## Calculated lattice parameter a and basal-plane lattice thermal conductivity at 300 K for crystals of space group P-4m2

Below are 7 crystals of space group P-4m2. For each, the table gives lattice parameter a and basal-plane lattice thermal conductivity at 300 K, calculated with r2SCAN in the unnamed code.

| crystal | a (Å) | basal-plane lattice thermal conductivity at 300 K (W/(m K)) |
|---|---|---|
| AlGaIn2Sb4 | 4.50 | 16 |
| Zn3CdSe4 | 4.07 | 9 |
| Zn4Te3Se | 4.25 | 12 |
| Zn3CdS4 | 3.88 | 14 |
| In3AsP2 | 4.23 | 34 |
| Zn3CdO4 | 3.29 | 19 |
| ZnSnAs2 | 4.16 | 22 |

Compare the two ends. In3AsP2 shows the highest basal-plane lattice thermal conductivity at 300 K, 34 W/(m K). Zn3CdSe4 shows the lowest basal-plane lattice thermal conductivity at 300 K, 9 W/(m K). Knowing the basal-plane lattice thermal conductivity at 300 K of a crystal here does not help predict its lattice parameter a. Replace one element by the next one down its group: Zn3CdO4 19 W/(m K), Zn3CdS4 14 W/(m K), Zn3CdSe4 9 W/(m K). Each step lowers the basal-plane lattice thermal conductivity at 300 K. Group the crystals by whether they contain cadmium. There are 3 that do, with a mean basal-plane lattice thermal conductivity at 300 K of 14 W/(m K). The others have a mean of 21 W/(m K).